The following table gives surface energy and mean nearest-neighbour distance for each of 15 films with (010) faces, as calculated at the PET-OMAD-S level in UPET.

| crystal | crystal structure | film | surface energy (J/m²) | mean nearest-neighbour distance (Å) |
|---|---|---|---|---|
| CuSn4(010) | Ccce | 6.0 Å | 0.31 | 2.720 |
| Ga2Se3(010) | Cc | 11.7 Å | 0.36 | 2.365 |
| PbF2(010) | Pnma | 5.8 Å | 0.36 | 2.377 |
| InAu3BiSb(010) | P2_1/m | 6.1 Å | 0.64 | 2.769 |
| Ba3Al2Si2(010) | Immm | 7.7 Å | 0.66 | 2.889 |
| Si2Ge2SnC(010) | Imm2 | 5.8 Å | 1.09 | 2.225 |
| Zr2GaSb(010) | Amm2 | 3.9 Å | 1.68 | 2.761 |
| TiAl2(010) | Cmmm | 18.2 Å | 1.69 | 2.705 |
| InAlN2(010) | Pna2_1 | 6.6 Å | 1.82 | 1.899 |
| TiSiGe(010) | Fdd2 | 10.8 Å | 1.85 | 2.540 |
| TiSi2(010) | Fddd | 4.1 Å | 2.26 | 2.462 |
| ZrTiSi2(010) | Pmn2_1 | 20.1 Å | 2.45 | 2.516 |
| ZrHfN2(010) | C2/m | 8.0 Å | 2.81 | 2.161 |
| NbPt2(010) | Immm | 5.9 Å | 2.83 | 2.734 |
| W5Mo(010) | Cmmm | 4.5 Å | 3.27 | 2.595 |

The highest surface energy in the table belongs to W5Mo(010), at 3.27 J/m², and the lowest to CuSn4(010), at 0.31 J/m². For these crystals, knowing the surface energy says little about the mean nearest-neighbour distance. The mean surface energy is 1.43 J/m² for the crystals outside the group of 3 that contain zirconium, and 2.31 J/m² within that group. The surface energy is almost equal for InAlN2(010) (1.82 J/m²) and TiSiGe(010) (1.85 J/m²), whereas the mean nearest-neighbour distance is 1.899 Å for the former and 2.540 Å for the latter.